**Densities of states near the Fermi level in a set of crystals that contain molybdenum**

The table below lists the densities of states near the Fermi level of 7 crystals that contain molybdenum, calculated with PBEsol in Quantum ESPRESSO 7.5. The geometries were not optimized with the present method. They had been relaxed with PBE in advance. The mean atomic mass is obtained from the formula of each compound and is therefore not an outcome of the calculations.

| crystal | DOS within 0.2 eV of the Fermi level (states/eV per atom) | mean atomic mass (u) |
|---|---|---|
| W3Mo2 (C2/m) | 0.53 | 149 |
| Hf3MoSi4 (Pm) | 0.52 | 93 |
| GaMo3 (Pm-3n) | 0.46 | 89 |
| W3MoN4 (P3m1) | 0.66 | 88 |
| VMo4 (Fmmm) | 0.55 | 87 |
| MoAs (Pnma) | 0.61 | 85 |
| TiMoN (Cmmm) | 0.77 | 53 |

The data suggest an inverse link between mean atomic mass and density of states near the Fermi level, in the sense that a lower density of states near the Fermi level is mostly found together with a higher mean atomic mass. The trend does not hold for all pairs. The mean atomic mass of W3Mo2 is higher than that of GaMo3 (149 u against 89 u), but its density of states near the Fermi level is higher (0.53 states/eV per atom against 0.46 states/eV per atom). The crystals TiMoN and GaMo3 mark the two ends of the range in density of states near the Fermi level, with 0.77 states/eV per atom and 0.46 states/eV per atom, respectively.